### Change in volume per atom and distance to the site's neighbours of point defects in crystals that contain copper

For 11 point defects in crystals that contain copper, the change in volume per atom and distance to the site's neighbours were calculated with UPET at the PET-OMat-S level and are given in the table.

```
crystal    crystal structure                                                               defect  change in volume (%)  mean distance to neighbours (Å)
LiCuBr2               Pmn2_1                                                             12.5% Cd                  3.51                            2.823
Al3CuPt                 P3m1   Pd-doped, +2% biaxial strain in the (0001) plane, cell of 45 atoms                 -0.04                            2.687
Cu4SnP10                 R3m                                                               10% Ge                  2.03                            2.353
Cu3Pd             Cu3Au type                                                             16.7% Au                  6.28                            2.680
NaCuSe                  Cmme  Ni-doped, +0.8% biaxial strain in the (110) plane, cell of 24 atoms                 -0.36                            2.832
Al7Co4Cu3               P3m1                                                             11.1% Cd                  2.18                            2.840
Al2Cu           antifluorite                                           Au-doped, cell of 24 atoms                  2.07                            2.606
CuS2                    Pa-3                                           Ni-doped, cell of 24 atoms                 -1.18                            2.352
Cu3Sn               P6_3/mmc                                                             5.56% Pt                  0.97                            2.766
Ti2CuS4               spinel                                           Zn-doped, cell of 28 atoms                  1.24                            2.309
CuAgS                   Pnma                                           Cd-doped, cell of 24 atoms                  3.81                            2.576
```

The change in volume per atom ranges from -1.18 % for Ni-doped CuS2 to 6.28 % for Cu3Pd with 16.7% Au. The values show no clear connection between change in volume per atom and distance to the site's neighbours.